Here are the calculated minimum direct gap, mean nearest-neighbour distance and ionisation energy of 17 films with (010) faces. Method: LDA, run in GPAW 26.7.0.

```
crystal,crystal structure,film,minimum direct gap (eV),mean nearest-neighbour distance (Å),ionisation energy (eV)
PdPtSe2S2(010),P2_1/c,5.6 Å,0.4,2.2632,5.365
Bi3SbTe5Se(010),Cm,8.6 Å,0.4,2.8172,4.810
GeSnS2(010),Cm,5.8 Å,0.4,2.4156,4.468
BaZn2As2(010),Pnma,8.4 Å,0.7,2.5719,3.962
AlIn3As4(010),Cm,10.5 Å,0.9,2.5128,5.168
In3As2P(010),Imm2,6.3 Å,1.0,2.5565,5.199
GeSe2(010),Fdd2,15.5 Å,1.3,2.3642,5.922
GaAlAs2(010),Cm,17.9 Å,1.3,2.4239,5.275
BiSeI(010),Pnma,8.4 Å,1.7,2.7658,6.055
AlIn2As2P(010),Cm,4.1 Å,1.7,2.3985,5.546
Ga2S3(010),Cc,9.5 Å,1.9,2.2303,6.305
Al2In2As3P(010),Cm,4.1 Å,1.9,2.3959,5.641
BaSnS2(010),P2_1/c,5.9 Å,2.0,2.6504,4.139
Zn3SeS2(010),Cc,17.2 Å,2.0,2.2872,6.026
MgZn2S3(010),Cm,5.7 Å,2.5,2.2671,5.965
ZrHfO4(010),Pmmn,3.5 Å,3.7,1.9608,6.359
YTaO4(010),P2/c,10.7 Å,4.3,1.9369,7.903
```

Bi3SbTe5Se(010) has the largest mean nearest-neighbour distance, at 2.8172 Å. YTaO4(010) has the smallest mean nearest-neighbour distance, at 1.9369 Å. In most cases, the crystal with the larger mean nearest-neighbour distance has the lower ionisation energy. Compare BiSeI(010) and PdPtSe2S2(010). BiSeI(010) has a larger mean nearest-neighbour distance (2.7658 Å, against 2.2632 Å for PdPtSe2S2(010)), but a higher ionisation energy (6.055 eV, against 5.365 eV).